I calculated the electron affinity, band gap and ionisation energy of 6 sheets that contain molybdenum with HSE06@PBE, using GPAW, and the values are collected in the table below. I should mention that the geometries were relaxed beforehand with rVV10.

```
crystal          form  electron affinity (eV)  band gap (eV)  ionisation energy (eV)
W2MoS6   single layer                     3.7           2.29                     6.0
MoS2         4 layers                     4.0           1.53                     5.5
MoSe2    single layer                     3.5           1.98                     5.5
WMoSe4       2 layers                     3.6           1.68                     5.3
WMoTe4   single layer                     3.4           1.50                     4.9
MoTe2        3 layers                     3.6           1.23                     4.9
```

Where the ionisation energy is higher, the band gap is mostly larger as well. I'd point out MoS2 and WMoSe4 as a counterexample. MoS2 has an ionisation energy of 5.5 eV and WMoSe4 one of 5.3 eV, while their band gaps are 1.53 eV and 1.68 eV, so the band gap of MoS2 is smaller.